Calculations with PET-OMat-S in UPET provided the mean nearest-neighbour distance and surface energy of the 6 films that contain tin collected in the following table.

```
crystal        crystal structure   film  mean nearest-neighbour distance (Å)  surface energy (J/m²)
Sc2Ni2Sn(100)             P4/mbm  7.0 Å                                 2.58                    1.3
TiSnS4(110)                 Imma  5.1 Å                                 2.36                    0.2
CuPtSn2(010)                Pnnm  7.0 Å                                 2.65                    0.8
NiAuSn(001)               I4/mmm  6.3 Å                                 2.68                    0.5
Ni2AuSn(001)                Cmcm  6.5 Å                                 2.62                    1.0
ScSnSe2I(100)              I-4m2  4.5 Å                                 2.64                    0.2
```

Although the mean nearest-neighbour distance of CuPtSn2(010) (2.65 Å) is close to that of ScSnSe2I(100) (2.64 Å), the two crystals differ markedly in surface energy: 0.8 J/m² against 0.2 J/m². In the present set, the mean nearest-neighbour distance offers no clear indication of the surface energy. The 3 crystals that contain nickel have a mean surface energy of 0.9 J/m², while the remaining crystals have a mean of 0.4 J/m².